### Calculated lattice parameter a and bulk modulus in crystals of space group I-42d that contain phosphorus

Here 6 crystals of space group I-42d that contain phosphorus are listed with lattice parameter a and bulk modulus. These values were calculated in the unnamed code with PBE.

| crystal | a (Å) | bulk modulus (GPa) |
|---|---|---|
| In2AsP | 6.0742 | 53.6 |
| CdSnP2 | 5.9788 | 57.2 |
| ZnSnP2 | 5.7023 | 64.9 |
| ZnGeP2 | 5.4999 | 74.3 |
| BeSnP2 | 5.4294 | 73.0 |
| ZnSiP2 | 5.4186 | 84.3 |

A larger lattice parameter a mostly goes with a lower bulk modulus. This is a tendency, not a strict rule. The tendency fails for ZnGeP2 and BeSnP2. The lattice parameter a is 5.4999 Å for ZnGeP2 and 5.4294 Å for BeSnP2. The bulk modulus is 74.3 GPa for ZnGeP2 and 73.0 GPa for BeSnP2, so that of ZnGeP2 is higher. In the table, 3 crystals contain zinc. Their mean lattice parameter a is 5.5403 Å, against 5.8275 Å for the rest.